## Calculated band gap, mean nearest-neighbour distance and ionisation energy of films with (11-20) faces

Listed here are 10 films with (11-20) faces with their band gap, mean nearest-neighbour distance and ionisation energy. The values come from calculations with PBE, run in the unnamed code.

| crystal | crystal structure | film | band gap (eV) | mean nearest-neighbour distance (Å) | ionisation energy (eV) |
|---|---|---|---|---|---|
| Na6BiSb(11-20) | P-6m2 | 10.9 Å | 0.28 | 3.12 | 3.406 |
| Li4CdP2(11-20) | R-3m | 10.9 Å | 0.87 | 2.45 | 4.255 |
| Al2BiAs(11-20) | P3m1 | 8.6 Å | 1.03 | 2.54 | 4.703 |
| InN(11-20) | wurtzite | 7.2 Å | 0.53 | 2.12 | 5.350 |
| AlN(11-20) | wurtzite | 4.7 Å | 2.03 | 1.83 | 5.361 |
| CdHgTeS(11-20) | P3m1 | 4.5 Å | 1.79 | 2.56 | 5.610 |
| ZnHg2SeS2(11-20) | P3m1 | 4.2 Å | 1.55 | 2.42 | 5.741 |
| CdSe(11-20) | NiAs type | 4.1 Å | 1.27 | 2.78 | 6.032 |
| CsKPtBr3Cl3(11-20) | R3m | 3.7 Å | 2.03 | 2.62 | 6.497 |
| BN(11-20) | wurtzite | 7.7 Å | 3.98 | 1.50 | 6.627 |

A higher ionisation energy goes, on the whole, with a larger band gap. Compared with AlN(11-20), CdSe(11-20) has a higher ionisation energy, 6.032 eV against 5.361 eV. Even so, its band gap of 1.27 eV is smaller than that of AlN(11-20), 2.03 eV. Between Na6BiSb(11-20), at 0.28 eV, and BN(11-20), at 3.98 eV, lie all other band gaps of the table.